So we have 10 point defects in crystals that contain gallium. For each, the table shows the substitution energy and maximum gap near the Fermi level, calculated with PBEsol. The code was Quantum ESPRESSO 7.5.

```
crystal       crystal structure                                                               defect  substitution energy (eV)  max. gap near the Fermi level (eV)
GaAl3N4                   P-43m                                           Zn-doped, cell of 32 atoms                      4.38                               3.035
AlGa3O6                      Cm                                           Sc-doped, cell of 30 atoms                     −3.35                               2.790
Al3GaIn2N6                   Cm                                           Zn-doped, cell of 36 atoms                      1.20                               1.704
Al2GaInN4                 P-42m    Sn-doped, +1% biaxial strain in the (001) plane, cell of 32 atoms                      2.36                               1.518
Y3Al2GaIn2N8                 Cm                                           Ca-doped, cell of 32 atoms                      2.22                               1.400
AlGa2N3                    P3m1  S-doped, +4.5% biaxial strain in the (0001) plane, cell of 24 atoms                      1.46                               1.339
InGaZnO4                    R3m                                           Al-doped, cell of 28 atoms                     −2.80                               1.319
GaP                       I-4m2  Al-doped, +2.4% biaxial strain in the (001) plane, cell of 32 atoms                     −0.33                               1.106
AlGaCu2O4                 P-3m1                                           Sn-doped, cell of 32 atoms                      2.91                               0.622
GaInP2                      R3m                                           Pb-doped, cell of 32 atoms                      1.59                               0.222
```

The substitution energy runs from −3.35 eV for Sc-doped AlGa3O6 up to 4.38 eV for Zn-doped GaAl3N4. Compare the substitution energy with the maximum gap near the Fermi level. There's no clear pattern in this table. Average the substitution energy over the 3 crystals that contain oxygen. You get −1.08 eV. Over the rest, 1.84 eV.